Mean nearest-neighbour distance and band gap for crystals of three elements

The table lists the mean nearest-neighbour distance and band gap of 8 crystals of three elements, calculated with PBEsol in VASP.

| crystal | mean nearest-neighbour distance (Å) | band gap (eV) |
|---|---|---|
| LiAgO (P4/mmm) | 2.062 | 0.00 |
| NiRuGe2 (P4/mmm) | 2.553 | 0.00 |
| VZn4N4 (P-43m) | 1.995 | 0.00 |
| CsAgF3 (I4/mcm) | 2.314 | 0.00 |
| Al3Sb2P (Cmc2_1) | 2.472 | 1.23 |
| Si3GeC4 (Pmm2) | 1.894 | 1.31 |
| YAsO3 (R3m) | 1.889 | 4.11 |
| CsP4F13 (I-4) | 1.740 | 4.59 |

Sorting by band gap roughly reverses the order by mean nearest-neighbour distance: a larger band gap mostly goes with a smaller mean nearest-neighbour distance. Al3Sb2P and VZn4N4 break the pattern. Al3Sb2P has the larger band gap, 1.23 eV to 0.00 eV, but its mean nearest-neighbour distance is larger, 2.472 Å to 1.995 Å.